Table lists 10 crystals of space group P4/mmm with volume per atom and Young's modulus, calculated with PBE in GPAW.

| crystal | volume per atom (Å³) | Young's modulus (GPa) |
|---|---|---|
| CuMo | 13.9 | 146.82 |
| KLaHf2O6 | 14.2 | 232.68 |
| Ba2ZrHfO6 | 15.0 | 241.24 |
| ZrPbSeO2 | 19.2 | 129.53 |
| CaMgHf2P4 | 19.4 | 150.19 |
| NaCuCl2 | 19.5 | 36.69 |
| YHF2 | 20.1 | 66.04 |
| Sc2PCl3 | 22.8 | 90.69 |
| Ca2SeS | 25.0 | 86.46 |
| Rb2IBr | 41.1 | 14.84 |

Crystals with a higher Young's modulus mostly have a smaller volume per atom. Exception: Ba2ZrHfO6 has the higher Young's modulus (241.24 GPa vs 146.82 GPa for CuMo), but its volume per atom is larger (15.0 Å³ vs 13.9 Å³). The 3 crystals that contain hafnium average 208.04 GPa in Young's modulus. The others average 81.58 GPa. Range of Young's modulus: from 14.84 GPa for Rb2IBr to 241.24 GPa for Ba2ZrHfO6.